**Mean nearest-neighbour distance and surface energy across films with (11-20) faces that contain silicon**

Using PET-OMat-S as implemented in UPET 0.3.1, we obtain the mean nearest-neighbour distance and surface energy of 10 films with (11-20) faces that contain silicon, shown in the table.

| crystal | crystal structure | film | mean nearest-neighbour distance (Å) | surface energy (J/m²) |
|---|---|---|---|---|
| NbSi2B(11-20) | R3m | 7.8 Å | 2.182 | 1.28 |
| Y2Sc2Si3(11-20) | P-6m2 | 7.1 Å | 2.670 | 0.97 |
| Li2ZnSi3(11-20) | P3m1 | 8.1 Å | 2.491 | 0.79 |
| Li2CdSiGe2(11-20) | R3m | 6.5 Å | 2.569 | 0.41 |
| SnGeSiC(11-20) | P3m1 | 5.6 Å | 2.056 | 0.88 |
| VSiC2(11-20) | R3m | 6.2 Å | 1.848 | 2.09 |
| PdRuSi4(11-20) | R-3m | 8.0 Å | 2.431 | 1.10 |
| Ba2SrSi6(11-20) | P-3m1 | 6.0 Å | 2.751 | 0.52 |
| CaAl2SiPb(11-20) | P3m1 | 8.7 Å | 2.666 | 0.54 |
| Si2C(11-20) | P3m1 | 9.6 Å | 1.946 | 1.20 |

Of all crystals listed, VSiC2(11-20) shows the highest surface energy, at 2.09 J/m², while Li2CdSiGe2(11-20) shows the lowest, at 0.41 J/m². In most cases, the crystal with the larger mean nearest-neighbour distance has the lower surface energy.

Y2Sc2Si3(11-20) departs from this trend: its mean nearest-neighbour distance is larger than that of Li2ZnSi3(11-20) (2.670 Å against 2.491 Å), yet its surface energy is higher (0.97 J/m² against 0.79 J/m²). The mean surface energy is 1.39 J/m² among the 3 crystals that contain carbon and 0.80 J/m² among the others.